Crystals that contain hafnium: minimum direct gaps

Values of minimum direct gaps for 12 crystals that contain hafnium are given below. They were computed with VASP 6.6.1 using HSE06. Before the property calculations, each structure was relaxed with PBE. The column for mean atomic mass is computed from the formula alone.

| crystal | structure | mean atomic mass (u) | minimum direct gap (eV) |
|---|---|---|---|
| HfPtGe | half-Heusler | 149 | 1.866 |
| HfSnPb2O6 | P4/mmm | 81 | 3.599 |
| Ba2Hf3PbO9 | P4/mmm | 77 | 4.622 |
| HfO2 | Pa-3 | 70 | 5.979 |
| Ba2SrHf3O9 | P-3m1 | 69 | 5.340 |
| SrHfO3 | I4/mcm | 63 | 5.632 |
| Hf2GeO6 | C222 | 58 | 5.990 |
| HfTiO4 | Pmn2_1 | 48 | 5.101 |
| Zr3HfO8 | Pmmm | 48 | 4.980 |
| Zr2HfTiO8 | I-42m | 45 | 5.179 |
| ZrHfTi2O8 | I-4 | 41 | 4.961 |
| HfSi2GeN4O2 | P1 | 40 | 4.951 |

Across the listed crystals, minimum direct gap and mean atomic mass vary without a clear connection. The largest minimum direct gap in the table is that of Hf2GeO6 (5.990 eV), the smallest that of HfPtGe (1.866 eV).